## Crystals that contain gallium: minimum direct gaps

Here are 10 crystals that contain gallium with their minimum direct gaps. The values come from LDA calculations run in GPAW. The atomic positions and cells were relaxed with r2SCAN+D3(BJ) first, and the calculations here were run on those structures. The mean atomic mass is taken from the formula, not from any of the calculations.

```
crystal              mean atomic mass (u)  minimum direct gap (eV)
Ga2TeS2 (I4_1md)                    66.23                     2.07
GaB3PN3 (Pmm2)                      21.89                     1.54
GaS (P-6m2)                         50.89                     1.50
Ga5In3Se6S2 (P3m1)                  76.94                     0.58
Ga5InSe6 (Cm)                       78.11                     0.58
Ga3InSe4 (Cm)                       79.98                     0.49
Ga5InTe6 (Cm)                      102.42                     0.36
Ga6In2Te3Se5 (P3m1)                 89.10                     0.29
GaIn3Se4 (Pm)                       91.26                     0.21
GaIn3Se4 (P3m1)                     91.26                     0.17
```

As a rule, a larger minimum direct gap goes along with a lower mean atomic mass in this table, though it doesn't hold for every pair. Ga5InTe6 doesn't fit that tendency. Its minimum direct gap is larger than that of GaIn3Se4 (Pm) (0.36 eV against 0.21 eV), yet its mean atomic mass is higher (102.42 u against 91.26 u).

Split the table by whether the crystals contain indium: the 7 that do average 0.38 eV in minimum direct gap, the others 1.70 eV. The minimum direct gap ranges from 0.17 eV for GaIn3Se4 (P3m1) up to 2.07 eV for Ga2TeS2. One caveat: these calculations say nothing about whether every crystal here can be made, and some are purely hypothetical.